# Nitrogen vacancies, calculated gap between filled and empty levels, maximum atomic spin moment and defect formation energy

Below are gap between filled and empty levels, maximum atomic spin moment and defect formation energy for 10 nitrogen vacancies. These are calculated values, obtained with PBEsol in VASP 6.6.1.

```
crystal     crystal structure                                                                                 defect  gap between filled and empty levels (eV)  max. spin moment of an atom (μB)  defect formation energy (eV)
ZnCdC4S4N4                I-4                                                            N vacancy, cell of 27 atoms                                      0.67                               0.3                          3.05
BN                     Cmc2_1                   N vacancy, +1% biaxial strain in the (11-20) plane, cell of 31 atoms                                      0.24                               0.3                          8.07
Al2B3N5                    Cm                                              N vacancy (site 5 of 5), cell of 29 atoms                                      0.18                               0.1                          6.31
TiSiN2O                    Cc                                    N vacancy (next to 2 Si and 1 Ti), cell of 29 atoms                                      0.17                               0.4                          4.40
Si5GeN8                   I-4                                    N vacancy (next to 1 Ge and 2 Si), cell of 27 atoms                                      0.16                               0.2                          4.29
Si2GeN4                    Pm                                              N vacancy (site 1 of 8), cell of 27 atoms                                      0.02                               0.2                          5.27
Si3N4                    P31c                                              N vacancy (site 4 of 4), cell of 27 atoms                                      0.00                               0.1                          3.77
Al5In3N8                 P3m1                                              N vacancy (site 2 of 8), cell of 47 atoms                                      0.00                               0.1                          0.88
Si3Sn3N8                   C2                                              N vacancy (site 1 of 4), cell of 27 atoms                                      0.00                               0.1                          1.97
ZnSiN2                   P3m1  N vacancy (next to 1 Si), −0.75% biaxial strain in the (0001) plane, cell of 35 atoms                                      0.00                               0.1                          1.66
```

Mean gap between filled and empty levels: 0.06 eV for the 6 crystals that contain silicon, 0.27 eV for the rest. The maximum atomic spin moment and the gap between filled and empty levels tend to increase together in this table. The tendency does not hold for the N vacancy in Si2GeN4 and the N vacancy in Al2B3N5. Here the N vacancy in Si2GeN4 has the larger maximum atomic spin moment, 0.2 μB against 0.1 μB, but a smaller gap between filled and empty levels, 0.02 eV against 0.18 eV.